### Worked example: effective hole mass and minimum direct gap of crystals that contain aluminium

Here we look at 11 crystals that contain aluminium. Their effective hole mass and minimum direct gap, given in the table, come from calculations with PBE carried out in SIESTA 5.4.2. The calculations were done on structures relaxed beforehand with a separate method, PBEsol. The mean atomic mass is simply obtained from the formula of each crystal, not from the calculations.

| crystal | structure | hole mass (mₑ) | mean atomic mass (u) | minimum direct gap (eV) |
|---|---|---|---|---|
| Sc2Al2InN5 | C2/m | 0.59 | 32.9 | 2.006 |
| Al6Sb5As | Pm | 0.19 | 70.5 | 0.803 |
| Y2AlGaAs4 | Cm | 1.27 | 71.8 | 0.707 |
| Al4C3 | R-3m | 0.77 | 20.6 | 1.961 |
| ScAl2InN4 | R-3m | 0.68 | 33.7 | 2.389 |
| Al6GaP7 | R3m | 0.35 | 32.0 | 2.279 |
| Al2Ga3InSb6 | Cm | 0.07 | 92.4 | 0.333 |
| LiAlO2 | P4_12_12 | 2.46 | 16.5 | 4.727 |
| SrHfAl2O6 | I-42m | 0.99 | 41.6 | 3.287 |
| ScAl2BiO6 | R32 | 1.23 | 40.4 | 2.457 |
| Al2Ga3AsP4 | Cm | 0.27 | 46.2 | 1.899 |

The minimum direct gap and the mean atomic mass tend to move in opposite directions: where the minimum direct gap is larger, the mean atomic mass is usually lower. SrHfAl2O6 and Al4C3 go against this tendency. SrHfAl2O6 has the larger minimum direct gap (3.287 eV against 1.961 eV), yet its mean atomic mass is higher: 41.6 u against 20.6 u.

The minimum direct gap is largest for LiAlO2, at 4.727 eV, and smallest for Al2Ga3InSb6, at 0.333 eV. Taking the 3 crystals that contain oxygen as one group, we find a mean minimum direct gap of 3.490 eV, and for all other crystals 1.547 eV.